Using VASP 6.6.1 at the LDA level, the density of states near the Fermi level and work function were computed for 10 films with (100) faces, and the table below reports them. Structural relaxation was carried out earlier with PBEsol, and the relaxed structures served as input for these calculations.

| crystal | crystal structure | film | DOS within 0.2 eV of the Fermi level (states/eV per atom) | work function (eV) |
|---|---|---|---|---|
| Zr2CN(100) | P4/nmm | 9.8 Å | 0.395 | 3.296 |
| NbWSi4(100) | C2/m | 16.0 Å | 0.443 | 4.438 |
| NbSiAs(100) | P4/nmm | 8.7 Å | 0.497 | 4.794 |
| TiNiSi2(100) | Pmmn | 9.6 Å | 0.593 | 4.785 |
| Th5Ni4Pd6Si10(100) | – | 10 Å, Ni at the surface | 0.724 | 4.154 |
| ScCo2Si2(100) | I4/mmm | 5.6 Å | 0.772 | 4.695 |
| IrWO4(100) | P-42_1m | 4.6 Å | 0.783 | 5.649 |
| ThNi(100) | – | 14 Å, Th at the surface | 0.962 | 3.005 |
| NiPd2RuGe2(100) | P4/nmm | 3.6 Å | 0.981 | 5.041 |
| WMoSi4(100) | C2/m | 3.9 Å | 1.147 | 4.605 |

Among all entries, IrWO4(100) shows the largest work function and ThNi(100) the smallest work function, with values of 5.649 eV and 3.005 eV respectively. The work function gives little indication of the density of states near the Fermi level here, since the two do not follow each other in any clear way. A similar work function, 4.695 eV for ScCo2Si2(100) and 4.605 eV for WMoSi4(100), does not lead to a similar density of states near the Fermi level here: the values are 0.772 states/eV per atom and 1.147 states/eV per atom.